For 16 point defects in crystals that contain germanium, the table gives the distance to the site's neighbours and change in volume per atom as calculated with PBE using GPAW 26.7.0.

```
crystal     crystal structure                      defect  mean distance to neighbours (Å)  change in volume (%)
SiGe2                    C2/m   B-doped, cell of 24 atoms                           2.1535                -4.199
SiGe                     Pnma   N-doped, cell of 32 atoms                           2.0746                -3.900
Ge3C                       Cm                    11.1% Al                           2.0017                -1.789
Si3Ge                    Imm2   P-doped, cell of 32 atoms                           2.3795                -0.854
Si3Ge2C3                 Cmm2                     8.33% P                           1.9676                -0.556
Ge                    diamond  Si-doped, cell of 54 atoms                           2.4536                -0.328
Ge5Sn3                   P3m1                    5.56% In                           2.6408                -0.181
Si4Ge7Sn                   Cm                     12.5% P                           2.4499                 0.067
Si5Ge3                   P3m1  Ga-doped, cell of 32 atoms                           2.4212                 0.103
MoSiGe                   Cmcm                       25% W                           2.6812                 0.166
SiGe2Sn                    Pm                    8.33% As                           2.5970                 0.725
GeSn2Te2Se                 Cm                       25% I                           3.2361                 1.130
GeTe                      R3m                    12.5% Sb                           3.0522                 1.340
SiGe4                   I-4m2  Bi-doped, cell of 50 atoms                           2.6986                 1.951
Si2Ge                    C2/m  Bi-doped, cell of 24 atoms                           2.6708                 2.606
YNbBe2SiGe               P3m1                      25% Sb                           2.3374                 2.869
```

Crystals with a larger distance to the site's neighbours tend to have a larger change in volume per atom, though not in every case. Ge5Sn3 with 5.56% In has a larger distance to the site's neighbours than YNbBe2SiGe with 25% Sb (2.6408 Å against 2.3374 Å). Its change in volume per atom, at -0.181 %, is nevertheless smaller than the 2.869 % of YNbBe2SiGe with 25% Sb. Averaged over the 4 crystals that contain tin, the distance to the site's neighbours is 2.7309 Å, against 2.4077 Å for the rest. At 3.2361 Å, the distance to the site's neighbours of GeSn2Te2Se with 25% I is the largest in the table. That of Si3Ge2C3 with 8.33% P, at 1.9676 Å, is the smallest.